The table lists the mean nearest-neighbour distance, minimum direct gap and formation energy of 10 crystals that contain indium, calculated with r2SCAN in VASP 6.6.1.

| crystal | mean nearest-neighbour distance (Å) | minimum direct gap (eV) | formation energy (eV/atom) |
|---|---|---|---|
| Zn2InPN4 (I-4) | 1.82 | 2.3 | -0.46 |
| Y3Sc2InN6 (P3m1) | 2.35 | 1.4 | -1.70 |
| ZnIn2Se4 (I-42m) | 2.51 | 1.3 | -0.75 |
| Cs2InAgF6 (Fm-3m) | 2.35 | 2.6 | -2.65 |
| Sc2Al2InN5 (Immm) | 2.12 | 2.0 | -1.29 |
| Al2Ga3InAs6 (Cm) | 2.46 | 1.0 | -0.48 |
| In8AsP7 (Cm) | 2.56 | 0.9 | -0.37 |
| YSc2In3N6 (Cm) | 2.30 | 1.5 | -1.01 |
| Y2AlIn3N6 (Cm) | 2.18 | 1.0 | -0.78 |
| In3AsP2 (I-4m2) | 2.58 | 0.7 | -0.37 |

The 3 crystals that contain phosphorus have a mean formation energy of -0.40 eV/atom, the others a mean of -1.24 eV/atom. Where the formation energy is higher, the minimum direct gap is mostly smaller. The tendency does not hold between Zn2InPN4 and Y3Sc2InN6: the formation energy is -0.46 eV/atom for Zn2InPN4 and -1.70 eV/atom for Y3Sc2InN6, but the minimum direct gap is 2.3 eV for Zn2InPN4 and 1.4 eV for Y3Sc2InN6, so Zn2InPN4 has the larger minimum direct gap.